A look at isotopically pure lattice thermal conductivity at 300 K and formation energy in crystals of space group R-3m

For 10 crystals of space group R-3m, the isotopically pure lattice thermal conductivity at 300 K and formation energy listed here come from calculations with PET-OMAD-S, carried out in UPET 0.3.1. The mean atomic mass shown alongside follows from the formula alone and is not a calculated result.

```
crystal    lattice thermal conductivity at 300 K, single isotopes (W/(m K))  formation energy (eV/atom)  mean atomic mass (u)
CsLaSe2                                                                1.63                       -1.69                 107.4
CsYSe2                                                                 2.59                       -1.76                  94.9
Ba2PCl                                                                 1.59                       -1.67                  85.3
CsInS2                                                                 1.78                       -0.91                  78.0
Sc3InN4                                                               11.31                       -1.51                  38.2
ScAl2InN4                                                             11.25                       -1.08                  33.7
Mg3ZnS4                                                                2.33                       -1.25                  33.3
SrCN2                                                                  9.39                       -0.91                  31.9
YScAl2N4                                                               8.99                       -1.51                  30.5
Al4C3                                                                 22.07                       -0.10                  20.6
```

Broadly speaking, a higher mean atomic mass goes hand in hand with a lower isotopically pure lattice thermal conductivity at 300 K in this table. The trend does not always hold. Sc3InN4 has a higher mean atomic mass than YScAl2N4 (38.2 u against 30.5 u), yet its isotopically pure lattice thermal conductivity at 300 K is higher: 11.31 W/(m K) compared with 8.99 W/(m K). Averaged over the 3 crystals that contain aluminium, the isotopically pure lattice thermal conductivity at 300 K comes to 14.10 W/(m K). The remaining crystals average 4.37 W/(m K).